# Computed volume per atom and density of crystals of space group P-4m2

This table records the calculated volume per atom and density for 13 crystals of space group P-4m2. All calculations were done with PBE in VASP. The volumes from PBE were probably slightly larger than measured ones, which made the densities slightly too low.

| crystal | volume per atom (Å³) | density (g/cm³) |
|---|---|---|
| ReP2 | 17.21 | 7.98 |
| InRu2 | 17.44 | 10.06 |
| Zr2Si3 | 18.33 | 4.83 |
| SnPb2O3 | 18.91 | 8.51 |
| Sc2AlP3 | 21.87 | 2.65 |
| GeSb3O2 | 21.94 | 5.93 |
| Mg3ZnS4 | 22.33 | 2.48 |
| GaSeS2 | 22.65 | 3.90 |
| Na5ZrO2 | 24.22 | 2.04 |
| Ge2Sn | 24.40 | 5.99 |
| P | 26.84 | 1.92 |
| Ca2O | 27.49 | 1.94 |
| Ca7Y | 40.86 | 1.88 |

Crystals with a higher density mostly had a smaller volume per atom. Ge2Sn did not follow this tendency. Its density was higher than that of Sc2AlP3 (5.99 g/cm³ against 2.65 g/cm³), yet its volume per atom was larger, at 24.40 Å³ against 21.87 Å³.

We traced the higher density of Ge2Sn to its mean atomic mass of 88 u, against 35 u for Sc2AlP3. Its larger volume per atom was not enough to offset this. The largest volume per atom in the table was found for Ca7Y (40.86 Å³), the smallest volume per atom for ReP2 (17.21 Å³).